**Values of formation energy, band gap, density and volume per atom in crystals that contain indium**

We computed the formation energy, band gap, density and volume per atom of 11 crystals that contain indium at the PBEsol level in ABINIT, and the table gathers the values.

| crystal | structure | formation energy (eV/atom) | band gap (eV) | density (g/cm³) | volume per atom (Å³) |
|---|---|---|---|---|---|
| AlIn3O6 | R3 | -1.945 | 1.734 | 6.7 | 11.6 |
| In2CdO4 | spinel | -1.491 | 0.964 | 6.9 | 13.9 |
| YScInN3 | Imm2 | -1.237 | 1.118 | 6.3 | 12.7 |
| CuInS2 | P-4m2 | -0.513 | 0.000 | 4.8 | 20.8 |
| AlIn2B3N6 | P31m | -0.317 | 1.990 | 5.4 | 9.6 |
| In2Te5 | I4/m | -0.196 | 0.728 | 6.2 | 33.2 |
| GaInSbP | Cm | -0.149 | 0.000 | 5.2 | 26.8 |
| In6SbP5 | P3m1 | -0.143 | 0.000 | 5.0 | 26.9 |
| InCu2 | cubic Laves | -0.026 | 0.000 | 9.3 | 14.4 |
| In6AsN5 | P31m | 0.022 | 0.000 | 6.7 | 17.2 |
| InSi | wurtzite | 0.483 | 0.000 | 4.5 | 26.1 |

Broadly, where the band gap is larger, the formation energy is lower. Compare AlIn2B3N6 and In2CdO4. AlIn2B3N6 has the larger band gap, 1.990 eV against 0.964 eV, yet the formation energy of AlIn2B3N6, at -0.317 eV/atom, is higher than the -1.491 eV/atom of In2CdO4. In2Te5 and CuInS2 form a further exception. At 0.728 eV, In2Te5 has a larger band gap than CuInS2, which reaches 0.000 eV. Its formation energy, however, is higher than that of CuInS2, with -0.196 eV/atom against -0.513 eV/atom.